# Crystals that contain oxygen: Poisson's ratio and mean nearest-neighbour distance

For 16 crystals that contain oxygen we ran rigid-ion Morse calculations in LAMMPS. The table shows the resulting Poisson's ratio and mean nearest-neighbour distance.

| crystal | Poisson's ratio | mean nearest-neighbour distance (Å) |
|---|---|---|
| LiScO2 (P-6m2) | 0.357 | 2.068 |
| Ti2AlCuO6 (R3) | 0.313 | 1.888 |
| Mg4ZrGeO8 (C2/m) | 0.312 | 1.958 |
| Mg2TiSiO6 (R-3) | 0.311 | 1.849 |
| ZrGe2SnO8 (P-1) | 0.293 | 1.904 |
| Ba2SrO3 (Cmcm) | 0.289 | 2.664 |
| Si3GeO8 (C2/m) | 0.287 | 1.827 |
| Mg3NiSi2O8 (Pmc2_1) | 0.287 | 1.735 |
| BaSrZrTiO6 (P4_2/mmc) | 0.278 | 2.162 |
| CaMgGe4O10 (P1) | 0.278 | 1.806 |
| Sr3ZrTiO7 (I4mm) | 0.275 | 2.145 |
| SrCaO2 (P4/nmm) | 0.268 | 2.409 |
| Sr3Ti2SnO9 (P4/mmm) | 0.254 | 2.129 |
| Mg3Zn2O5 (C2/m) | 0.251 | 2.096 |
| Mg6ZnO7 (C2/m) | 0.251 | 2.108 |
| Mg3ZnGe4O12 (C2) | 0.217 | 1.777 |

We do not see any clear link between Poisson's ratio and mean nearest-neighbour distance for these crystals.